### Minimum direct gap, formation energy, density and volume per atom of crystals of space group R3m

Below are the minimum direct gap, formation energy, density and volume per atom of 12 crystals of space group R3m. Each value was computed with PBEsol+D3 in SIESTA.

```
crystal    minimum direct gap (eV)  formation energy (eV/atom)  density (g/cm³)  volume per atom (Å³)
Si4GeC5                        3.2                       -0.12             3.79                10.733
BiSbTeSe2                      0.3                       -0.26             7.27                28.159
InBiTeSe2                      1.1                       -0.38             7.40                27.333
Ga2TeSe                        0.2                       -0.42             5.35                26.859
InSbSe3                        0.6                       -0.43             6.25                25.142
Al2TeSe                        1.3                       -0.47             3.94                27.437
InSe                           0.2                       -0.52             5.59                28.762
In4Se3S                        0.3                       -0.55             5.39                28.032
Ga4Se3S                        0.9                       -0.63             4.84                23.481
Al4Se3S                        2.2                       -0.75             3.30                23.731
NaHO                           3.5                       -1.45             2.32                 9.526
MgZn7O8                        1.0                       -1.78             5.43                11.648
```

Sorted by volume per atom, the crystals fall roughly into the reverse order by minimum direct gap. A larger volume per atom usually comes with a smaller minimum direct gap. Al2TeSe and InSbSe3 run against this tendency. Although the volume per atom of Al2TeSe is larger, 27.437 Å³ as against 25.142 Å³, its minimum direct gap (1.3 eV) is larger than that of InSbSe3 (0.6 eV). The members of the series Al4Se3S 23.731 Å³, Ga4Se3S 23.481 Å³, In4Se3S 28.032 Å³ differ in a single element, taken from successive periods of one group. Their volumes per atom go up at some steps and down at others.